Listed are 7 crystals of two elements with their maximum zone-centre phonon frequency without LO shift, minimum optical phonon frequency and Fermi velocity, all computed at the PBEsol level in VASP 6.6.1.

```
crystal  structure  max. phonon at Γ, no LO shift (cm⁻¹)  min. optical phonon at Γ (cm⁻¹)  mean Fermi velocity (×10⁵ m/s)
LuB2        P6/mmm                                   703                           362.41                            6.89
AlCo       WC type                                   401                           236.80                            4.41
ZnAg         Fd-3m                                   166                           116.35                           14.26
MgHf          R-3m                                   230                           108.39                            3.94
RbSe2       I4/mmm                                   318                            54.34                            2.88
GePb      wurtzite                                   187                            27.13                            4.19
CrP2        P6/mmm                                   261                          -189.29                            3.81
```

Of these crystals, ZnAg has the highest Fermi velocity, at 14.26 ×10⁵ m/s, and RbSe2 the lowest Fermi velocity, at 2.88 ×10⁵ m/s. Fermi velocity and minimum optical phonon frequency tend to rise together: a higher Fermi velocity mostly means a higher minimum optical phonon frequency. ZnAg is an exception: its Fermi velocity is higher than that of LuB2 (14.26 ×10⁵ m/s against 6.89 ×10⁵ m/s), yet its minimum optical phonon frequency is lower (116.35 cm⁻¹ against 362.41 cm⁻¹).

Phonon frequencies listed as negative are imaginary. A structure with such a mode is not stable in the form given.